The Debye temperature, volume per atom and band gap of crystals that contain caesium

The table collects calculated Debye temperature, volume per atom and band gap for 9 crystals that contain caesium. The method was vdW-DF-cx, and the program SIESTA.

| crystal | elastic Debye temperature (K) | volume per atom (Å³) | band gap (eV) |
|---|---|---|---|
| CsNbSe3 (cubic perovskite) | 284.7 | 27.2 | 0.0 |
| CsSnI3 (cubic perovskite) | 130.8 | 48.1 | 0.3 |
| CsSnBr3 (cubic perovskite) | 152.0 | 39.8 | 0.5 |
| Cs2NaYF6 (Fm-3m) | 262.5 | 18.8 | 7.2 |
| CsCdSb (P4/nmm) | 141.3 | 35.8 | 0.0 |
| Cs3RbCl4 (Im-3m) | 191.1 | 31.8 | 5.3 |
| Cs3BrCl2 (Immm) | 127.5 | 43.7 | 4.7 |
| CsRb3Cl4 (Im-3m) | 210.7 | 30.0 | 5.4 |
| CsSnCl3 (cubic perovskite) | 186.4 | 34.8 | 0.9 |

No crystal in the table exceeds CsNbSe3 in Debye temperature, which reaches 284.7 K there, and none falls below Cs3BrCl2, at 127.5 K. There is a tendency for Debye temperature and volume per atom to run in opposite directions: a higher Debye temperature generally comes with a smaller volume per atom. Compare CsNbSe3 with Cs2NaYF6. The Debye temperature of CsNbSe3 is 284.7 K, that of Cs2NaYF6 262.5 K, and yet the volume per atom of CsNbSe3 (27.2 Å³) is larger than that of Cs2NaYF6 (18.8 Å³).